# The minimum direct gaps of crystals that contain oxygen from calculation

Below are the minimum direct gaps of 10 crystals that contain oxygen. They were calculated, not measured. The method was revPBE, and the program was VASP 6.6.1. The geometries come from a prior relaxation with PBE. The mean atomic mass is not a result of the calculations. It follows from the formula.

```
crystal    structure  mean atomic mass (u)  minimum direct gap (eV)
SnSiO4          P2_1                    35                      3.1
SrSc2ZrO6        R32                    36                      3.2
CsBiO2          C2/c                    93                      2.5
LaTi2CuO6     P4/mmm                    39                      1.3
Al2O3           R-3c                    20                      5.8
Al2O3            R3m                    20                      4.0
SiSn3O8         P3m1                    43                      1.8
Al2O3           C2/m                    20                      4.7
YSc3O6            R3                    32                      4.4
MgZnO2        Pmn2_1                    30                      1.9
```

In most pairs of crystals, the one with the higher mean atomic mass has the smaller minimum direct gap. Compare SrSc2ZrO6 with MgZnO2. SrSc2ZrO6 has the higher mean atomic mass of the two, 36 u against 30 u. Its minimum direct gap is still larger, 3.2 eV against 1.9 eV. This pair is an exception.

The largest minimum direct gap in the table belongs to Al2O3 (R-3c), with 5.8 eV. The smallest belongs to LaTi2CuO6, with 1.3 eV. The mean minimum direct gap is 4.8 eV for the 3 crystals that contain aluminium. For the rest it is 2.6 eV.